### Calculated maximum gap near the Fermi level, change in volume per atom and distance to the site's neighbours of boron-doped crystals

For 8 boron-doped crystals, the table gives the maximum gap near the Fermi level, change in volume per atom and distance to the site's neighbours as GFN1-xTB calculations in tblite 0.8.0 yield them.

\begin{tabular}{lrrrrr}
\hline
crystal & crystal structure & defect & max. gap near the Fermi level (eV) & change in volume (\%) & mean distance to neighbours (Å) \\
\hline
GeC7 & P-43m & B-doped, cell of 64 atoms & 4.62 & -2.6 & 1.62 \\
Si3C5 & P-43m & B-doped, cell of 32 atoms & 1.91 & -2.9 & 1.75 \\
Si5SnC6 & Cm & B-doped, cell of 36 atoms & 2.48 & -2.3 & 1.78 \\
Si7SnC8 & Cm & B-doped, cell of 32 atoms & 1.70 & 1.3 & 2.02 \\
SiGe & R3m & B-doped, +2.4\% biaxial strain in the (0001) plane, cell of 32 atoms & 0.24 & -1.5 & 2.21 \\
Si3Ge7 & R3m & B-doped, cell of 30 atoms & 0.28 & -2.9 & 2.21 \\
Ge & P4\_32\_12 & B-doped, cell of 24 atoms & 0.56 & -3.5 & 2.22 \\
Si3Ge & R3m & B-doped, +4.5\% biaxial strain in the (0001) plane, cell of 28 atoms & 0.23 & -1.9 & 2.25 \\
\hline
\end{tabular}

B-doped GeC7 has the largest maximum gap near the Fermi level in the table, 4.62 eV, and B-doped Si3Ge the smallest, 0.23 eV. The maximum gap near the Fermi level and the distance to the site's neighbours mostly move in opposite directions in this table. One exception involves B-doped Ge and B-doped SiGe. Although B-doped Ge has the larger maximum gap near the Fermi level, with 0.56 eV against 0.24 eV, its distance to the site's neighbours of 2.22 Å is larger than that of B-doped SiGe, 2.21 Å. Averaged over the 4 crystals that contain carbon, the maximum gap near the Fermi level comes to 2.68 eV, compared with 0.33 eV for the rest.